**Transverse speed of sound and longitudinal speed of sound of crystals of space group P4/mmm that contain tellurium**

For 9 crystals of space group P4/mmm that contain tellurium, transverse speed of sound and longitudinal speed of sound were calculated with PBEsol, using VASP 6.6.1. The results are collected below.

| crystal | transverse speed of sound (km/s) | longitudinal speed of sound (km/s) |
|---|---|---|
| Pb2TeSe | 1.83 | 3.223 |
| CaPbTe2 | 1.92 | 3.402 |
| Cd3SnTe4 | 1.83 | 3.469 |
| Cd4Te3Se | 1.81 | 3.528 |
| Sn2Pb2TeSe2S | 1.95 | 3.532 |
| Ba2TeS | 2.08 | 3.670 |
| CaSnTe2 | 2.09 | 3.719 |
| SrCaTe2 | 2.22 | 3.827 |
| Ca2TeS | 2.90 | 4.925 |

Ca2TeS has the highest longitudinal speed of sound in the table (4.925 km/s), and Pb2TeSe has the lowest longitudinal speed of sound (3.223 km/s). In general, the longitudinal speed of sound increases with the transverse speed of sound, though not in every case. CaPbTe2 and Cd4Te3Se go against this. CaPbTe2 has the higher transverse speed of sound (1.92 km/s against 1.81 km/s), yet its longitudinal speed of sound, 3.402 km/s, is lower than that of Cd4Te3Se, 3.528 km/s. The 3 crystals that contain sulfur have a mean longitudinal speed of sound of 4.042 km/s, the others one of 3.528 km/s.